The table lists density, band gap and volume per atom for 18 crystals that contain selenium. All values are calculated with r2SCAN-L in VASP.

```
crystal,structure,density (g/cm³),band gap (eV),volume per atom (Å³)
Ge3Se4O2,P1,4.45,1.433,23.43
Ca2MgSe3,Cc,2.99,3.322,31.56
SrSnSe3,cubic perovskite,4.98,0.000,29.53
In2Ag2TeSe3,C2,5.62,0.298,29.91
Mg2SeS,R-3m,3.54,2.459,18.71
CsLaSe2,R-3m,4.95,2.378,36.05
In2CuAsSe2,I-4m2,5.56,0.000,26.20
Cu3AsSe4,P-43m,5.53,0.000,21.81
Cu3AsSeS3,R3m,4.75,0.000,19.26
Ba2SeS,R-3m,4.66,2.274,34.37
GeSe2,P3_121,4.68,1.280,27.24
Mg4CdSe3S2,I-4m2,3.39,2.450,24.99
AlWSe4,Cmmm,6.45,0.000,22.59
CdCu2SnSe4,I-42m,5.62,0.000,24.91
CsScSe2,R-3m,4.79,1.547,29.12
MgCdSe2,P-3m1,5.57,1.066,21.94
Ga2Ag2TeSe3,C2,5.62,0.636,26.60
CdCuAgSnSe4,I-4,5.60,0.000,26.61
```

Where density is higher, band gap is mostly smaller. An exception is MgCdSe2: its density is higher than that of Cu3AsSeS3 (5.57 g/cm³ against 4.75 g/cm³), yet its band gap is larger (1.066 eV against 0.000 eV). Of all entries, AlWSe4 has the highest density and Ca2MgSe3 the lowest density, with 6.45 g/cm³ and 2.99 g/cm³. Similar density, different band gap: Cu3AsSeS3 has 4.75 g/cm³ and 0.000 eV, CsScSe2 has 4.79 g/cm³ and 1.547 eV.